Here are 17 crystals that contain selenium. We calculated their longitudinal speed of sound and Poisson's ratio with MACE-MPA-0, using MACE 0.3.16.

| crystal | structure | longitudinal speed of sound (km/s) | Poisson's ratio |
|---|---|---|---|
| KHgSe | C2/m | 2.460 | 0.344 |
| Pb2SeS | P3m1 | 2.613 | 0.284 |
| Ge3Sn2Te4Se | R3m | 2.744 | 0.302 |
| Cs2Y2Hg2Se5S | Amm2 | 2.809 | 0.250 |
| Li2GeSe3 | Cm | 2.956 | 0.314 |
| MgHgTeSe | R3m | 3.164 | 0.336 |
| Sn5Te4Se | I4/mmm | 3.241 | 0.278 |
| NaLiAl2Se4 | C222_1 | 3.509 | 0.368 |
| Mn5CuSe6 | R-3 | 3.790 | 0.346 |
| CuPSe | Pnma | 3.994 | 0.348 |
| Mg3Sn3Se2S4 | P2/m | 4.088 | 0.290 |
| Mg2ZnCdSe4 | R-3m | 4.339 | 0.311 |
| Ca4As2Se | P-6m2 | 4.566 | 0.346 |
| Zn3Be3TeSe5 | Cm | 4.676 | 0.288 |
| MgZn5Se3S3 | Pm | 4.713 | 0.307 |
| Rh3IrSb4Se4 | R3 | 4.833 | 0.275 |
| RhIr3Sb4Se4 | R3 | 4.845 | 0.272 |

In this set of crystals, the Poisson's ratio and the longitudinal speed of sound don't show a clear connection.